# Point defects in crystals that contain antimony: maximum shift of a host atom and outward shift of the neighbours

For 9 point defects in crystals that contain antimony I ran r2SCAN calculations in VASP. The table gives the resulting maximum shift of a host atom and outward shift of the neighbours.

<table>
<tr><th>crystal</th><th>crystal structure</th><th>defect</th><th>max. shift of a host atom (Å)</th><th>mean outward shift of neighbours (Å)</th></tr>
<tr><td>BaPtSb</td><td>P-6m2</td><td>Pt vacancy, cell of 23 atoms</td><td>0.0</td><td>0.03</td></tr>
<tr><td>LaAgSb2</td><td>P4/nmm</td><td>La vacancy, cell of 31 atoms</td><td>0.0</td><td>-0.03</td></tr>
<tr><td>Al6SbAs5</td><td>P3m1</td><td>As-on-Al antisite (site 4 of 6), cell of 48 atoms</td><td>0.1</td><td>0.13</td></tr>
<tr><td>Al2InSb3</td><td>I-4m2</td><td>Sb-on-Al antisite, cell of 30 atoms</td><td>0.3</td><td>0.27</td></tr>
<tr><td>Ga3InSb4</td><td>P-4m2</td><td>Sb-on-Ga antisite (site 1 of 2), cell of 32 atoms</td><td>0.3</td><td>0.25</td></tr>
<tr><td>AlInSbAs</td><td>P3m1</td><td>In vacancy (next to 4 As), cell of 35 atoms</td><td>0.3</td><td>-0.19</td></tr>
<tr><td>InAlSb2</td><td>P-4m2</td><td>Al vacancy, cell of 31 atoms</td><td>0.3</td><td>-0.25</td></tr>
<tr><td>GaSb</td><td>zinc blende</td><td>Ga vacancy, cell of 31 atoms</td><td>0.3</td><td>-0.33</td></tr>
<tr><td>Al2SbAs</td><td>R3m</td><td>Sb-on-Al antisite (next to 3 As and 1 Sb), cell of 28 atoms</td><td>0.3</td><td>0.26</td></tr>
</table>

Of all entries, the Sb-on-Al antisite in Al2InSb3 has the largest outward shift of the neighbours (0.27 Å) and the Ga vacancy in GaSb the smallest (-0.33 Å). The maximum shift of a host atom and the outward shift of the neighbours show no clear connection here.